For 16 crystals that contain nickel I calculated the elastic constant C44 and bulk modulus with PBEsol, running the calculations in GPAW. The results are in the table that follows. The mean atomic mass is given by the formula and does not depend on the calculations.

```
crystal,structure,mean atomic mass (u),C44 (GPa),bulk modulus (GPa)
KNiF3,cubic perovskite,31.0,33.2,87
Mg3Ni,Cu3Au type,32.9,56.1,61
SrNi2O6,P-31m,33.4,42.6,111
VCoNiSi3,R3m,42.1,83.9,196
Ni3Si,Cu3Au type,51.0,147.2,241
ZnNi2Cu,Heusler,61.6,136.7,188
ZnNi2Ge,Heusler,63.8,84.3,178
GaNi,CsCl type,64.2,93.0,180
Ni3Sn,Cu3Au type,73.7,110.7,192
ZrNiGe,half-Heusler,74.2,86.2,153
NiMo3,Cu3Au type,86.6,148.3,259
NiCuAgSn,F-43m,87.2,71.1,140
ZnNi2Pb,Heusler,97.5,29.5,130
HfNi2,cubic Laves,98.6,101.2,199
MgTiNi2Bi2,R3m,101.3,54.7,97
NiW3,Cu3Au type,152.6,164.0,294
```

The bulk modulus ranges from 61 GPa for Mg3Ni to 294 GPa for NiW3. As a tendency, the elastic constant C44 and the bulk modulus rise together in this table. The tendency does not hold for Mg3Ni and ZnNi2Pb. The elastic constant C44 of Mg3Ni is 56.1 GPa and that of ZnNi2Pb is 29.5 GPa, but the bulk modulus of Mg3Ni, 61 GPa, is lower than the 130 GPa of ZnNi2Pb.